Using VASP at the r2SCAN level, we obtain the outward shift of the neighbours and gap between filled and empty levels for 8 point defects in crystals that contain tin. The table below summarizes them.

| crystal | crystal structure | defect | mean outward shift of neighbours (Å) | gap between filled and empty levels (eV) |
|---|---|---|---|---|
| Si2Sn3 | Cm | Sn vacancy (site 1 of 6), cell of 29 atoms | -0.693 | 0.0 |
| Si6Ge5Sn | P3m1 | Si vacancy (site 2 of 6), cell of 35 atoms | -0.544 | 0.0 |
| Ge5Sn | Cm | Sn vacancy (site 2 of 2), cell of 35 atoms | -0.425 | 0.0 |
| SrInSn | P6_3/mmc | Sn vacancy, cell of 35 atoms | -0.390 | 0.0 |
| Si2GeSn | P-4m2 | Si-on-Sn antisite, cell of 32 atoms | -0.174 | 0.4 |
| SnSeS | C2 | Sn vacancy (next to 2 S and 4 Se), cell of 23 atoms | -0.030 | 0.8 |
| SiSn | Imm2 | Sn-on-Si antisite, cell of 32 atoms | 0.166 | 0.2 |
| Si5SnC6 | Cm | Si-on-C antisite (site 1 of 6), cell of 24 atoms | 0.212 | 0.1 |

Crystals with a larger gap between filled and empty levels mostly have a larger outward shift of the neighbours as well. One exception concerns the Si-on-Sn antisite in Si2GeSn and the Si-on-C antisite in Si5SnC6: the Si-on-Sn antisite in Si2GeSn has the larger gap between filled and empty levels, 0.4 eV compared with 0.1 eV, but its outward shift of the neighbours, -0.174 Å, is smaller than the 0.212 Å of the Si-on-C antisite in Si5SnC6.